The table lists the effective hole mass and minimum direct gap of 16 crystals that contain zinc, calculated with PBE+D3(BJ) in GPAW. All crystal structures had first been relaxed with PBEsol. The formula alone fixes the mean atomic mass, so it is not a result of the calculations.

```
crystal,hole mass (mₑ),minimum direct gap (eV),mean atomic mass (u)
Zn3Sb2S2Cl8 (C2/m),1.473,2.8,52.49
MgZn3Se4 (I-42m),0.297,1.6,67.04
ZnGa2Se4 (I-4),0.282,1.6,74.39
MgZn3Te4 (I-42m),0.242,1.5,91.36
Zn3Se2S (P3m1),0.277,1.4,64.36
Zn2GaCuS4 (I-42m),0.440,1.4,49.03
Zn6BeHgS8 (P3m1),0.763,1.3,53.65
MgZn6HgS8 (P3m1),0.538,1.2,54.60
MgZnCd2Te4 (Cm),0.260,1.1,103.11
MgZnCd2Se4 (Amm2),0.253,1.1,78.80
MgZnAsF (P3m1),0.644,1.1,45.90
Zn6CdHgS8 (P3m1),0.480,0.9,60.11
Zn2TeSe (P3m1),0.230,0.6,84.33
Zn2Cd2TeSe3 (P3m1),0.221,0.6,90.01
MgZnHgTe3 (P3m1),0.145,0.6,112.18
Zn3CdTe3Se (P3m1),0.215,0.3,96.29
```

Of these, Zn3Sb2S2Cl8 has the largest effective hole mass (1.473 mₑ) and MgZnHgTe3 the smallest effective hole mass (0.145 mₑ). Where the mean atomic mass is higher, the effective hole mass tends to be smaller. MgZnCd2Te4 breaks this tendency: its mean atomic mass is higher than that of Zn2TeSe (103.11 u against 84.33 u), yet its effective hole mass is larger (0.260 mₑ against 0.230 mₑ).